# A table of density of states near the Fermi level and formation energy for crystals of three elements

The density of states near the Fermi level and formation energy shown for these 15 crystals of three elements are calculated values, obtained with PBE in SIESTA 5.4.2. Mean atomic masses are fixed by the formula alone and are not outputs of the calculations.

```
crystal   structure  DOS within 0.2 eV of the Fermi level (states/eV per atom)  formation energy (eV/atom)  mean atomic mass (u)
TaSiGe2         R3m                                                       0.65                        0.63                  88.6
MoSiC2       P6_3mc                                                       0.44                        0.28                  37.0
CoNi2Pd3       Amm2                                                       1.53                        0.08                  82.6
Nb2MnFe      P4/mmm                                                       0.78                       −0.08                  74.1
Al4CoNi        R-3m                                                       0.54                       −0.35                  37.6
AlNi2As      Pmn2_1                                                       0.32                       −0.37                  54.8
Nb2SiC         R-3m                                                       0.69                       −0.46                  56.5
IrRuSi2      Pmn2_1                                                       0.33                       −0.63                  87.4
InCuO3          R3m                                                       0.38                       −0.93                  45.3
Hf2TaC3       P-3m1                                                       0.23                       −0.95                  95.7
ZrMoN2         Pnnm                                                       0.47                       −1.09                  53.8
CrCd2O4      I4/mmm                                                       0.32                       −1.34                  48.7
ZrHf3N2        Amm2                                                       0.44                       −1.36                 109.1
SrCuO2       P4/mmm                                                       0.19                       −1.81                  45.8
YSc4N5       I4/mmm                                                       0.02                       −2.07                  33.9
```

No other crystal in the table reaches the density of states near the Fermi level of CoNi2Pd3, 1.53 states/eV per atom, and none falls below that of YSc4N5, 0.02 states/eV per atom. A higher formation energy generally goes with a higher density of states near the Fermi level here, although individual crystals may not follow it. AlNi2As and ZrMoN2 do not fit the pattern. The formation energy of AlNi2As, −0.37 eV/atom, is higher than that of ZrMoN2, −1.09 eV/atom, but its density of states near the Fermi level is lower: 0.32 states/eV per atom versus 0.47 states/eV per atom. Among the 3 crystals that contain nickel, the mean density of states near the Fermi level is 0.80 states/eV per atom, compared with 0.41 states/eV per atom among the others.